# Volume per atom and formation energy computed for crystals that contain cadmium

The table listed the volume per atom and formation energy of 21 crystals that contain cadmium, calculated with PBE in Quantum ESPRESSO 7.5. The mean atomic mass listed for each crystal followed from its formula and was not computed.

| crystal | structure | mean atomic mass (u) | volume per atom (Å³) | formation energy (eV/atom) |
|---|---|---|---|---|
| MgCdCo4O8 | F-43m | 36 | 10.25 | -1.28 |
| Mg2ZnCdO4 | P3m1 | 36 | 13.35 | -1.88 |
| CdCuF4 | I4/mcm | 42 | 12.90 | -1.84 |
| MgCdO2 | P3m1 | 42 | 14.46 | -1.75 |
| CdCo2O3 | I-4m2 | 46 | 13.19 | -0.72 |
| Zn2CdO3 | Cm | 49 | 13.73 | -1.25 |
| Zn7CdS8 | P3m1 | 52 | 20.81 | -0.78 |
| Cd3Cl4F2 | I4/mmm | 57 | 28.36 | -1.39 |
| Cd2Co3Ni3C2 | P4mm | 60 | 11.34 | 0.06 |
| HfCd2SnO6 | P4/mmm | 62 | 13.56 | -1.65 |
| Be2Cd2TeSe3 | Pmm2 | 76 | 24.42 | -0.54 |
| Cr2CdSe4 | spinel | 76 | 22.89 | -0.56 |
| Y4CdAs4S | R3m | 80 | 32.61 | -0.96 |
| CdSnPbS3 | Pm | 89 | 25.35 | -0.48 |
| CdNi6Hg2Pb3 | P-6m2 | 124 | 18.40 | 0.06 |
| Cd2Hg2Te2SeS | Pmm2 | 124 | 32.41 | -0.32 |
| Cd2BiAsTe6 | P31m | 127 | 32.56 | -0.06 |
| ZnCd2Hg2Te5 | R3m | 133 | 35.25 | -0.32 |
| Cd2Bi | P6/mmm | 145 | 26.74 | 0.11 |
| Cd2CuAuPb2 | F222 | 150 | 23.12 | 0.01 |
| Hf2Cd | I4/mmm | 156 | 22.00 | -0.09 |

The volume per atom ranged from 10.25 Å³ for MgCdCo4O8 to 35.25 Å³ for ZnCd2Hg2Te5. The table showed a tendency for crystals of larger volume per atom to have a higher mean atomic mass. An exception was Y4CdAs4S: its volume per atom of 32.61 Å³ was larger than the 22.00 Å³ of Hf2Cd, yet its mean atomic mass, 80 u, was lower than that of Hf2Cd, 156 u. Cd3Cl4F2 and CdNi6Hg2Pb3 likewise did not follow the tendency: with 28.36 Å³ against 18.40 Å³, Cd3Cl4F2 had the larger volume per atom, while its mean atomic mass was lower, at 57 u against 124 u for CdNi6Hg2Pb3. Cr2CdSe4 and Cd2CuAuPb2 had nearly the same volume per atom, 22.89 Å³ and 23.12 Å³, but clearly different values of mean atomic mass, 76 u and 150 u.